### Elastic constant C13 and elastic constant C11 across crystals of space group R3m that contain nickel

The table lists elastic constant C13 and elastic constant C11 for 13 crystals of space group R3m that contain nickel. All values were calculated with EAM in LAMMPS.

```
crystal      C13 (GPa)  C11 (GPa)
Ni2PdPt          130.7        283
CoNi2Pt          120.9        279
Fe2CoNi2Pt3      117.8        272
FeNiPdPt         117.3        280
Fe2Co3Ni2Pt       97.9        263
FeCoNiPd          95.8        248
Co2NiCu           88.6        278
NiCu2Ag           86.5        159
Co2NiCu2          79.5        260
Fe2CoNi2          78.0        271
CoNi3Cu4          71.4        262
Fe2CoNi           69.8        250
Al3NiAg           68.8        159
```

At the top for elastic constant C13 stands Ni2PdPt, with 130.7 GPa. At the bottom stands Al3NiAg, with 68.8 GPa. Sort the rows by elastic constant C13, and the elastic constant C11 mostly rises along with it.

Compare FeCoNiPd with Fe2CoNi2. The elastic constant C13 is 95.8 GPa for FeCoNiPd and 78.0 GPa for Fe2CoNi2. The elastic constant C11 is 248 GPa and 271 GPa. So FeCoNiPd has the higher elastic constant C13 and yet the lower elastic constant C11. Fe2CoNi and Al3NiAg match in elastic constant C13 (69.8 GPa, 68.8 GPa) but not in elastic constant C11 (250 GPa, 159 GPa).